For 12 crystals of two elements, the elastic constant C12, volume per atom, elastic constant C11 and shear modulus were calculated with MACE-MPA-0, using MACE, and are listed below.

| crystal | structure | C12 (GPa) | volume per atom (Å³) | C11 (GPa) | shear modulus (GPa) |
|---|---|---|---|---|---|
| Li3Hg | Cu3Au type | 23.4 | 17.69 | 35 | 13 |
| LiAg | CsCl type | 36.4 | 16.09 | 46 | 15 |
| AgPb3 | Cu3Au type | 37.5 | 28.32 | 48 | 8 |
| Ga2Au | antifluorite | 61.4 | 19.91 | 79 | 14 |
| Li9Si4 | P6_3/mmc | 29.1 | 15.23 | 82 | 28 |
| InSb | rock salt | 16.9 | 28.59 | 104 | 18 |
| Al2Ru | antifluorite | 111.5 | 16.89 | 150 | 32 |
| Hf4O | Pm-3m | 121.5 | 17.96 | 182 | 54 |
| Fe3Mo | Cu3Au type | 157.1 | 11.61 | 206 | 63 |
| AlRu | CsCl type | 107.8 | 13.63 | 355 | 121 |
| CuIr | P3m1 | 186.8 | 13.47 | 411 | 95 |
| Ni2Ir7 | P-31m | 248.6 | 13.85 | 635 | 174 |

The volume per atom is largest for InSb, at 28.59 Å³, and smallest for Fe3Mo, at 11.61 Å³. In most cases, a larger volume per atom goes with a lower shear modulus.

The tendency does not hold for InSb compared with Li3Hg. Although the volume per atom of InSb is larger, at 28.59 Å³ against 17.69 Å³, its shear modulus of 18 GPa is higher than the 13 GPa of Li3Hg. The comparison of Hf4O with LiAg gives a further exception. Although the volume per atom of Hf4O is larger (17.96 Å³ against 16.09 Å³), its shear modulus is higher than that of LiAg (54 GPa against 15 GPa).